Using PBE as implemented in VASP, the volume per atom and density were calculated for 9 crystals of space group C2/c. The results are shown below. The mean atomic mass is taken from the formula, not computed in the calculations.

| crystal | mean atomic mass (u) | volume per atom (Å³) | density (g/cm³) |
|---|---|---|---|
| Li | 7 | 19.83 | 0.58 |
| Na | 23 | 37.98 | 1.00 |
| NbC2 | 39 | 13.98 | 4.63 |
| ZrO2 | 41 | 11.53 | 5.92 |
| InSbO2 | 67 | 19.41 | 5.74 |
| Ga | 70 | 19.24 | 6.02 |
| Rb | 85 | 92.81 | 1.53 |
| Mo | 96 | 16.12 | 9.88 |
| I | 127 | 51.32 | 4.11 |

Here the density and the volume per atom tend to move in opposite directions. Not every pair follows this. Although Ga has a higher density than NbC2 (6.02 g/cm³ against 4.63 g/cm³), its volume per atom is larger (19.24 Å³ against 13.98 Å³). Why is Ga denser than NbC2 when its atoms take up more room? Its atoms are heavier on average, 70 u against 39 u, and that accounts for the difference.